For each of 8 crystals that contain rhodium, the table shows the elastic constant C44, elastic constant C11, Fermi velocity and bulk modulus. These are calculated values (HSE06, the unnamed code).

| crystal | structure | C44 (GPa) | C11 (GPa) | mean Fermi velocity (×10⁵ m/s) | bulk modulus (GPa) |
|---|---|---|---|---|---|
| PtRhSi | half-Heusler | 53.93 | 456 | 11.05 | 238 |
| RhPb | NiAs type | 82.48 | 156 | 10.06 | 128 |
| In2Rh | P4/mmm | 40.23 | 193 | 9.07 | 109 |
| Rh2WMo | P4/mmm | 203.96 | 663 | 8.58 | 318 |
| NbRhIr2 | P4/mmm | 259.64 | 560 | 7.77 | 334 |
| VRh3 | Cu3Au type | 226.93 | 476 | 6.51 | 295 |
| NbCo2Rh | P4/mmm | 193.26 | 441 | 5.15 | 271 |
| NbNi2Rh | P4/mmm | 142.01 | 381 | 4.12 | 247 |

- On the whole, the bulk modulus and the elastic constant C11 rise together, though not in every case.
- RhPb and In2Rh go against this. RhPb has the higher bulk modulus (128 GPa against 109 GPa), yet its elastic constant C11 is lower (156 GPa against 193 GPa).
- The elastic constant C11 is highest for Rh2WMo (663 GPa) and lowest for RhPb (156 GPa).